Below are calculated values of band gap, mean nearest-neighbour distance and electron affinity for 11 films that contain oxygen. All calculations used PBEsol+D3(BJ) in SIESTA 5.4.2.

```
crystal        crystal structure                   film  band gap (eV)  mean nearest-neighbour distance (Å)  electron affinity (eV)
ZnO(10-10)              wurtzite                  8.4 Å            1.2                                1.902                    4.55
LaOF(0001)                  R-3m                  6.7 Å            4.7                                2.414                    0.91
In2O3(0001)                 R-3c                  7.2 Å            1.7                                2.082                    5.52
MgZnO2(11-20)               P3m1                  9.8 Å            2.2                                1.933                    3.45
Mg4ZnO5(001)                Immm                 14.8 Å            1.9                                2.065                    2.44
KClO3(010)                P2_1/m                  8.4 Å            4.6                                1.751                    2.09
MgO(110)               rock salt                  6.0 Å            2.0                                2.012                    2.49
LuOF(0001)                  R-3m                 18.6 Å            4.7                                2.249                    1.82
ZnCdO2(100)               Pmn2_1                  5.1 Å            1.0                                1.990                    4.57
Si3GeO8(100)                Cmmm                  9.1 Å            2.7                                1.753                    4.98
LaGaO3(100)                    –  8 Å, O at the surface            2.5                                2.030                    3.61
```

Averaged over the 4 crystals that contain zinc, the band gap is 1.6 eV. Over the remaining crystals it is 3.3 eV. Crystals with a larger electron affinity mostly have a smaller band gap. One exception is Si3GeO8(100) against Mg4ZnO5(001): Si3GeO8(100) has the larger electron affinity (4.98 eV against 2.44 eV), yet its band gap is larger (2.7 eV against 1.9 eV). In2O3(0001) also runs against the tendency. Its electron affinity is larger than that of ZnCdO2(100) (5.52 eV against 4.57 eV), yet its band gap is larger than that of ZnCdO2(100) (1.7 eV against 1.0 eV).